## Density, formation energy, density of states near the Fermi level and mean nearest-neighbour distance: results for crystals of space group P4mm

Below are 9 crystals of space group P4mm with their density, formation energy, density of states near the Fermi level and mean nearest-neighbour distance. We computed them with LDA, using VASP 6.6.1.

```
crystal     density (g/cm³)  formation energy (eV/atom)  DOS within 0.2 eV of the Fermi level (states/eV per atom)  mean nearest-neighbour distance (Å)
Al3NiIrRu               9.5                      −0.803                                                      0.268                                 2.52
NiIrSi2                10.3                      −0.553                                                      0.402                                 2.34
NiPdSi2                 7.4                      −0.524                                                      0.274                                 2.34
TaAlCoRu               11.4                      −0.507                                                      0.584                                 2.57
RuMoSi3Ge               7.3                      −0.355                                                      0.466                                 2.51
TiNb2CoCu6              8.9                       0.009                                                      0.755                                 2.46
Mn2Al2SiPb              7.2                       0.022                                                      0.799                                 2.49
Mn2Al2GePb              7.8                       0.046                                                      0.745                                 2.52
Mn2Al2SnPb              8.1                       0.056                                                      0.749                                 2.58
```

Mn2Al2SnPb has the highest formation energy, at 0.056 eV/atom. Al3NiIrRu has the lowest formation energy, at −0.803 eV/atom. The density of states near the Fermi level and the formation energy mostly go together: a higher density of states near the Fermi level usually means a higher formation energy. TiNb2CoCu6 and Mn2Al2GePb break the trend. With 0.755 states/eV per atom, the density of states near the Fermi level of TiNb2CoCu6 is higher than the 0.745 states/eV per atom of Mn2Al2GePb. The formation energy of TiNb2CoCu6 is lower, though: 0.009 eV/atom against 0.046 eV/atom. This also happens for Mn2Al2SiPb and Mn2Al2SnPb. Mn2Al2SiPb has the higher density of states near the Fermi level, 0.799 states/eV per atom compared with 0.749 states/eV per atom. Still, the formation energy of Mn2Al2SiPb is lower, 0.022 eV/atom compared with 0.056 eV/atom. For the 3 crystals that contain nickel, the formation energy averages −0.627 eV/atom. The remaining crystals average −0.121 eV/atom.